For 12 point defects in crystals that contain oxygen, the change in volume per atom, distance to the site's neighbours and maximum gap near the Fermi level were calculated with PBEsol in the unnamed code. The values are collected in the following table.

```
crystal    crystal structure                      defect  change in volume (%)  mean distance to neighbours (Å)  max. gap near the Fermi level (eV)
SiO2                  P3_221  Se-doped, cell of 27 atoms                  4.38                             1.84                                4.06
GdBi2ClO4             P4/mmm  Te-doped, cell of 32 atoms                  2.17                             3.60                                0.73
MgSiO3                   R-3  Ga-doped, cell of 40 atoms                  1.94                             1.96                                5.46
SrSnO3                  Pnma                    12.5% In                  1.03                             2.14                                2.13
Ba2NbGaO6             P4/mmm   F-doped, cell of 40 atoms                  0.31                             2.20                                0.96
La2ScInO6             P2_1/c  Zr-doped, cell of 40 atoms                  0.27                             2.10                                3.94
RbReO4                I4_1/a   W-doped, cell of 48 atoms                 -0.02                             1.79                                4.03
La2O3                  P-3m1   V-doped, cell of 45 atoms                 -0.70                             2.53                                2.76
SrTiO3      cubic perovskite   P-doped, cell of 40 atoms                 -2.43                             1.76                                2.01
CdSbO3                    R3  Al-doped, cell of 40 atoms                 -2.84                             2.02                                1.12
Zn2SiO4                I-42d   B-doped, cell of 42 atoms                 -2.85                             1.52                                2.57
BaWO4                 I4_1/a  Ca-doped, cell of 24 atoms                 -5.48                             2.57                                4.48
```

Of all entries, Ga-doped MgSiO3 shows the largest maximum gap near the Fermi level and Te-doped GdBi2ClO4 the smallest, with values of 5.46 eV and 0.73 eV. The distance to the site's neighbours and the maximum gap near the Fermi level show no clear relation in this table. Splitting the table by whether the crystals contain silicon gives a mean maximum gap near the Fermi level of 4.03 eV for those 3 and 2.46 eV for the rest. The maximum gap near the Fermi level of W-doped RbReO4 is 4.03 eV and that of P-doped SrTiO3 is 2.01 eV, a clear difference, even though their distance to the site's neighbours is nearly equal at 1.79 Å and 1.76 Å.